Table of formation energy and Poisson's ratio for crystals of four elements

The table lists the formation energy and Poisson's ratio of 6 crystals of four elements. All values were calculated with PBEsol in GPAW 26.7.0.

```
crystal	formation energy (eV/atom)	Poisson's ratio
Cd2HgSe2S (I-4m2)	-0.470	0.372
ZnCdHgTe3 (Imm2)	-0.306	0.334
Cd2SiGeAs4 (I-4)	-0.077	0.294
Rb2NaYCl6 (Fm-3m)	-2.166	0.284
Ca2Mg3CdSb4 (Cm)	-0.663	0.246
BaTaNO2 (P4/mmm)	-2.388	0.230
```

The Poisson's ratio and the formation energy tend to rise together. Where the Poisson's ratio is higher, the formation energy is mostly higher too. The tendency fails for Cd2HgSe2S and Cd2SiGeAs4. Of the two, Cd2HgSe2S has the higher Poisson's ratio, with 0.372 against 0.294. But the formation energy of Cd2HgSe2S is lower: -0.470 eV/atom against -0.077 eV/atom. Of all crystals in the table, Cd2SiGeAs4 has the highest formation energy, at -0.077 eV/atom. The lowest formation energy belongs to BaTaNO2, at -2.388 eV/atom.